## Crystals of space group P-3m1 compared by density, formation energy and mean nearest-neighbour distance

The table lists the density, formation energy and mean nearest-neighbour distance of 13 crystals of space group P-3m1, calculated with PET-OMat-S in UPET. The formula alone fixes the mean atomic mass, so it is not a calculated result.

```
crystal	density (g/cm³)	formation energy (eV/atom)	mean atomic mass (u)	mean nearest-neighbour distance (Å)
CaGa2H2	4.173	-0.353	36	1.871
TiNbN2	6.642	-1.230	42	2.173
NiRu2Si6	5.403	-0.325	48	2.412
VFe2N3	6.749	-0.207	34	2.024
BaSrPt2As2	8.322	-0.980	127	2.810
IrRu	17.207	-0.021	147	2.654
TaRuN2	12.321	-0.308	78	2.169
SiSn	4.422	0.251	73	2.565
TaNbC	11.200	-0.574	95	2.194
Zr2CrCN2	6.736	-1.051	46	2.220
Ta4V6GaSi	10.416	-0.255	94	2.593
La3Zn2Tl	7.307	-0.339	125	3.288
ZrTa	10.908	0.236	136	3.020
```

IrRu has the highest density in the table, 17.207 g/cm³, and CaGa2H2 the lowest, 4.173 g/cm³. Crystals with a higher density mostly have a higher mean atomic mass as well. VFe2N3 and SiSn go against this tendency: VFe2N3 has the higher density (6.749 g/cm³ against 4.422 g/cm³), yet its mean atomic mass is lower (34 u against 73 u). The volume per atom explains the result. For SiSn it is 27.56 Å³, for VFe2N3 only 8.39 Å³. This difference more than makes up for the heavier atoms of SiSn, so SiSn has the lower density.